Below are the work function and mean nearest-neighbour distance for 10 films that contain copper. I computed every value with PBE in SIESTA 5.4.2.

```
crystal	crystal structure	film	work function (eV)	mean nearest-neighbour distance (Å)
Li2CuO2(010)	Immm	5.5 Å	3.42	1.9370
BaSrCuO3(010)	Imm2	4.0 Å	2.80	2.1217
NiCu(110)	P4/mmm	7.0 Å	4.62	2.4586
Fe3Ni5Cu2(110)	–	9 Å, Cu at the surface	4.35	2.4732
AlInCu6(111)	–	8 Å, In at the surface	4.21	2.5805
CuPt(10-10)	R-3m	5.5 Å	5.03	2.5967
GaCuAuSn(10-10)	–	7 Å, Ga at the surface	4.15	2.6022
Cu2Au3(001)	–	7 Å, Cu at the surface	4.43	2.6303
CuAuSn2(10-10)	–	7 Å, Sn at the surface	4.07	2.6682
BaGaCu2(11-20)	R-3m	8.7 Å	2.73	2.6863
```

The mean nearest-neighbour distance does not follow the work function in any obvious way here. The work function runs from 2.73 eV for BaGaCu2(11-20) up to 5.03 eV for CuPt(10-10).